For 20 films that contain silicon we now have ionisation energy and band gap, calculated at the HSE06@PBE level in GPAW. They are all in the table. The crystal structures were relaxed beforehand with PBE.

```
crystal        crystal structure                    film  ionisation energy (eV)  band gap (eV)
SiO2(001)               P4_12_12                   7.1 Å                   9.497           5.43
HfSiO4(100)                I-4m2                   5.6 Å                   7.226           4.96
SiGeO4(010)               P2_1/c                   4.4 Å                  10.031           4.81
SiC(10-10)              wurtzite         8.0 Å, H-capped                   5.569           3.99
MgSiN2(010)               Pna2_1                   6.5 Å                   6.329           3.90
SiS2(110)                  I-42d                  12.0 Å                   7.531           3.59
Si2SeO3(001)                   –  7 Å, Se at the surface                   7.180           3.54
Si3N4(0001)               P6_3/m                   7.3 Å                   6.677           3.27
Si2GeN4(010)              P2_1/m                   6.0 Å                   7.026           2.80
Si4Ge(100)                  C2/m         5.6 Å, H-capped                   5.597           2.60
ZnSiN2(11-20)               P3m1                   7.7 Å                   6.204           2.46
SiGe(110)            zinc blende         6.0 Å, H-capped                   5.098           2.17
SiGe2(100)                  C2/m         6.0 Å, H-capped                   4.950           2.11
Si5Sn(11-20)                P3m1         6.0 Å, H-capped                   5.235           2.11
SiGe5(010)                  Imm2         6.1 Å, H-capped                   5.091           1.88
Si3Ge(001)                  P2/m         6.8 Å, H-capped                   5.005           1.72
SiGe3(10-10)              P6_3mc         7.0 Å, H-capped                   4.945           1.66
CdSiAs2(110)               I-42d                   4.2 Å                   5.732           1.63
Si4GeSn(100)                Imm2         8.1 Å, H-capped                   4.819           1.58
Si2Ge(001)                  C2/c         9.7 Å, H-capped                   4.867           1.40
```

Roughly speaking, ionisation energy follows band gap: a larger band gap mostly goes with a higher ionisation energy. Compare SiC(10-10) with Si2GeN4(010): band gap is 3.99 eV and 2.80 eV, ionisation energy is 5.569 eV and 7.026 eV. So SiC(10-10) has the larger band gap but the lower ionisation energy.

Same story for SiGe2(100) versus CdSiAs2(110). The band gap of SiGe2(100) is larger, 2.11 eV compared with 1.63 eV, but its ionisation energy is lower, at 4.950 eV against 5.732 eV for CdSiAs2(110). Mean ionisation energy: 8.483 eV for the 4 crystals that contain oxygen, 5.667 eV for all others.